### Band gap and mean nearest-neighbour distance of films with (100) faces that contain oxygen

The table below lists the band gap and mean nearest-neighbour distance of 12 films with (100) faces that contain oxygen, all of which I calculated with PBEsol in the unnamed plane-wave code.

| crystal | crystal structure | film | band gap (eV) | mean nearest-neighbour distance (Å) |
|---|---|---|---|---|
| Ca2SnO4(100) | Pbam | 5.7 Å | 1.67 | 2.11 |
| SrHfO3(100) | Pnma | 8.7 Å | 3.64 | 2.10 |
| Ba6Sn3Pb3Se4O14(100) | – | 9 Å, Se at the surface | 0.00 | 2.25 |
| TiGeO4(100) | Cmmm | 12.8 Å | 1.58 | 1.85 |
| HfO2(100) | Pca2_1 | 7.8 Å | 4.04 | 1.99 |
| NbGaO4(100) | I-4m2 | 7.6 Å | 2.98 | 1.89 |
| ZrHfO4(100) | I-4m2 | 4.0 Å | 4.50 | 1.99 |
| TiWO4(100) | I-4m2 | 5.8 Å | 0.00 | 1.86 |
| Mg4ZnO5(100) | C2/m | 4.3 Å | 0.55 | 1.85 |
| Sr2HfRuO6(100) | I4/m | 11.2 Å | 0.00 | 2.06 |
| Mg4NiO5(100) | C2/m | 4.3 Å | 0.00 | 1.91 |
| MgZnO2(100) | Cmmm | 3.9 Å | 0.00 | 1.91 |

Sorting the crystals by mean nearest-neighbour distance brings no clear order into their band gap. With mean nearest-neighbour distances of 2.11 Å and 2.10 Å, Ca2SnO4(100) and SrHfO3(100) are almost alike in this respect. Their band gaps, 1.67 eV and 3.64 eV, are not.